The band gap, density and volume per atom of 17 crystals of space group Imm2 that contain sulfur in this table come from r2SCAN calculations in VASP. The mean atomic mass is not a calculated result. It follows from the formula.

\begin{tabular}{lrrrr}
\hline
crystal & band gap (eV) & density (g/cm³) & mean atomic mass (u) & volume per atom (Å³) \\
\hline
Cd5Te2Se2S & 0.9 & 5.47 & 101 & 30.6 \\
AlGaTeS2 & 2.4 & 3.71 & 58 & 25.8 \\
CdHg2TeSeS & 0.0 & 6.93 & 125 & 30.1 \\
Zn2BeS3 & 3.5 & 3.69 & 39 & 17.7 \\
Ag2GeS3 & 0.1 & 4.80 & 64 & 22.2 \\
Ga2S3 & 2.0 & 3.58 & 47 & 21.9 \\
Zn7SeS6 & 2.4 & 4.33 & 52 & 20.0 \\
Ba3SrS6 & 1.7 & 4.10 & 69 & 28.0 \\
ReSnTe2S2 & 0.0 & 6.17 & 104 & 28.0 \\
MgCd2Te2S & 1.5 & 4.83 & 89 & 30.8 \\
Zn5Te2Se2S & 1.6 & 5.28 & 77 & 24.3 \\
ReMoTe2S2 & 0.0 & 7.51 & 100 & 22.2 \\
WMoS3O & 0.0 & 6.50 & 65 & 16.7 \\
HfTiS2 & 0.0 & 7.50 & 73 & 16.1 \\
Na2Bi2S3O & 0.3 & 5.54 & 72 & 21.6 \\
Mg7SeS6 & 3.6 & 2.27 & 32 & 23.1 \\
Hg5Te2Se2S & 0.0 & 7.70 & 145 & 31.2 \\
\hline
\end{tabular}

In the series Zn5Te2Se2S 1.6 eV, Cd5Te2Se2S 0.9 eV, Hg5Te2Se2S 0.0 eV, one element moves down its group and the band gap falls at each step. Where the band gap is larger, the density is usually lower. Cd5Te2Se2S does not fit this trend. Its band gap is larger than that of Ag2GeS3 (0.9 eV against 0.1 eV), yet its density is higher (5.47 g/cm³ against 4.80 g/cm³). Averaged over the 3 crystals that contain zinc, the band gap is 2.5 eV. The remaining crystals average 0.9 eV.